The table lists volume per atom, lattice parameter c and density for 7 crystals with the rutile structure. All values were calculated with N12 in VASP.

| crystal | volume per atom (Å³) | c (Å) | density (g/cm³) |
|---|---|---|---|
| PbO2 | 14.12 | 3.3993 | 9.4 |
| VSe2 | 19.20 | 3.2267 | 6.0 |
| ZrO2 | 12.56 | 3.2290 | 5.4 |
| VO2 | 9.55 | 2.8039 | 4.8 |
| Na2O | 16.35 | 3.6221 | 2.1 |
| K2O | 25.58 | 4.1507 | 2.0 |
| Li2O | 9.29 | 3.0511 | 1.8 |

The highest density is found for PbO2 (9.4 g/cm³), the lowest for Li2O (1.8 g/cm³). No clear relation between the volume per atom and the density is seen in this table. Density is the mean atomic mass divided by the volume per atom. With mass in u and volume in Å³, the quotient is multiplied by 1.6605 to give g/cm³. The density goes up at some steps and down at others as one element moves down its group: Li2O 1.8 g/cm³, Na2O 2.1 g/cm³, K2O 2.0 g/cm³.